For 9 point defects in crystals that contain silicon we ran PBE+D3(BJ) calculations in GPAW. The table shows the resulting maximum gap near the Fermi level and maximum atomic spin moment. The crystal structures had been relaxed with PBE before these calculations.

```
crystal   crystal structure                                                                               defect  max. gap near the Fermi level (eV)  max. spin moment of an atom (μB)
Si5GeN8                 I-4                                                            B-doped, cell of 28 atoms                                3.49                              0.04
Si2SnO6                  C2                                                           Ga-doped, cell of 36 atoms                                3.21                              0.10
Si3N4                  P31c                                            N vacancy (site 2 of 4), cell of 27 atoms                                2.40                              0.11
SiCO4                C222_1                                                                              12.5% N                                4.78                              0.29
MgSiN2               Pna2_1                                                         Mg vacancy, cell of 31 atoms                                3.46                              0.15
SiC                  P6_3mc  C vacancy (site 1 of 2), −1.5% biaxial strain in the (0001) plane, cell of 31 atoms                                0.74                              0.00
SiGeO4                 Pnc2                                                           Ga-doped, cell of 24 atoms                                2.94                              0.09
Si2GeN4                  Pm                                                            C-doped, cell of 28 atoms                                2.32                              0.23
Si3Ge3N8                 C2                                            N vacancy (site 2 of 4), cell of 27 atoms                                0.80                              0.15
```

Knowing the maximum gap near the Fermi level of one of these crystals tells you little about its maximum atomic spin moment. The maximum atomic spin moment ranges from 0.00 μB for the C vacancy in SiC up to 0.29 μB for SiCO4 with 12.5% N.